Table of crystals of space group P3m1 with median optical transition energy and density

6 crystals of space group P3m1, each with its median optical transition energy and density. The numbers come from my HSE06 calculations in VASP.

| crystal | median optical transition energy (eV) | density (g/cm³) |
|---|---|---|
| SiC | 8.89 | 3.24 |
| Mg5HgSe2S4 | 7.52 | 3.46 |
| Mg2ZnAs2 | 4.44 | 4.37 |
| Rb2KNb3O9 | 9.46 | 5.22 |
| Mg4ZnHgAs4 | 3.99 | 5.27 |
| Mg2HgAs2 | 3.47 | 6.11 |

The median optical transition energy is highest for Rb2KNb3O9, with 9.46 eV, and lowest for Mg2HgAs2, with 3.47 eV. Crystals with a higher density mostly have a lower median optical transition energy. Rb2KNb3O9 and Mg5HgSe2S4 go against this. Rb2KNb3O9 has the higher density (5.22 g/cm³ against 3.46 g/cm³), yet its median optical transition energy is higher: 9.46 eV against 7.52 eV.